Computed density and volume per atom of selected crystals with the bcc structure

This table covers 11 crystals with the bcc structure. For each of them it gives the density and volume per atom. The values come from EAM calculations run in LAMMPS 22 Jul 2025.

```
crystal  density (g/cm³)  volume per atom (Å³)
Zr                 6.626                22.863
Ta                16.684                18.010
Mo                10.194                15.630
Pb                11.057                31.117
V                  6.082                13.909
Na                 0.967                39.493
Fe                 7.879                11.770
Nb                 8.524                18.098
Pt                21.457                15.097
Co                 8.808                11.110
Ru                12.549                13.374
```

Sorted by volume per atom, the table starts with Co at 11.110 Å³. It ends with Na at 39.493 Å³. A crystal's density gives no clear hint of its volume per atom in this set. Mean atomic mass and volume per atom determine the density. Their quotient, in u per Å³, times 1.6605 yields the density in g/cm³.